**Crystals of space group Cmcm: calculated volume per atom, minimum optical phonon frequency and maximum zone-centre phonon frequency without LO shift**

We report the volume per atom, minimum optical phonon frequency and maximum zone-centre phonon frequency without LO shift of 10 crystals of space group Cmcm, calculated at the HSE06 level with the unnamed code.

```
crystal  volume per atom (Å³)  min. optical phonon at Γ (cm⁻¹)  max. phonon at Γ, no LO shift (cm⁻¹)
VB                        8.8                              268                                789.71
MoB                      10.1                              206                                695.08
TiSi2                    14.0                              199                                476.40
TiV2C                    11.3                              190                                564.66
MoSi2                    13.4                              156                                374.49
ZrV2C                    12.7                              146                                523.22
NbSi2                    14.8                              107                                446.09
ZrGe2                    18.1                              103                                259.41
ZrSn2                    22.8                               73                                200.43
ZrPb2                    25.1                               44                                158.36
```

Across the table, the volume per atom spans from 8.8 Å³ in VB up to 25.1 Å³ in ZrPb2. In broad terms, the volume per atom tends to be smaller where the maximum zone-centre phonon frequency without LO shift is higher. TiSi2 and MoSi2 run counter to this tendency. The maximum zone-centre phonon frequency without LO shift of TiSi2 (476.40 cm⁻¹) exceeds that of MoSi2 (374.49 cm⁻¹), whereas the volume per atom of TiSi2 (14.0 Å³) is larger than that of MoSi2 (13.4 Å³). The 4 crystals that contain zirconium have a mean volume per atom of 19.7 Å³, compared with 12.1 Å³ for the remainder.